# Crystals of space group R3m that contain sulfur and their elastic constant C13 and minimum optical phonon frequency

For 11 crystals of space group R3m that contain sulfur we compute the elastic constant C13 and minimum optical phonon frequency with SevenNet-l3i5, using SevenNet, and collect the results in the table below. Unlike the other columns, the mean atomic mass requires no calculation, since the formula determines it.

| crystal | C13 (GPa) | mean atomic mass (u) | min. optical phonon at Γ (cm⁻¹) |
|---|---|---|---|
| Li3VTe3S | 9.27 | 60.83 | 12.3 |
| Hg5Te4S | 21.93 | 154.54 | 13.7 |
| SnPbTeS | 29.77 | 121.39 | 18.0 |
| Zn5Hg2TeS6 | 40.46 | 74.86 | 19.5 |
| Zn2Hg3Se2S3 | 36.62 | 98.67 | 21.2 |
| Zn5Te4S | 28.25 | 86.94 | 29.7 |
| Mg2Zn5SeS6 | 39.97 | 46.20 | 29.7 |
| MgCd3Se2S2 | 33.03 | 72.95 | 30.6 |
| Li3SbTe3S | 6.99 | 69.68 | 44.7 |
| CdPbSeS | 32.04 | 107.66 | 48.1 |
| MgPbSeS | 36.65 | 85.63 | 55.8 |

Among these crystals, MgPbSeS has the highest minimum optical phonon frequency, 55.8 cm⁻¹, and Li3VTe3S the lowest, 12.3 cm⁻¹. The data reveal no systematic link between the elastic constant C13 and the minimum optical phonon frequency. The mean minimum optical phonon frequency is 18.1 cm⁻¹ among the 3 crystals that contain mercury and 33.6 cm⁻¹ among the others. Consider Zn2Hg3Se2S3 and MgPbSeS. Their elastic constant C13 nearly coincides at 36.62 GPa and 36.65 GPa, while the minimum optical phonon frequency takes the distinct values 21.2 cm⁻¹ and 55.8 cm⁻¹. The calculations say nothing about whether all of these crystals can be made. Some of them are purely hypothetical.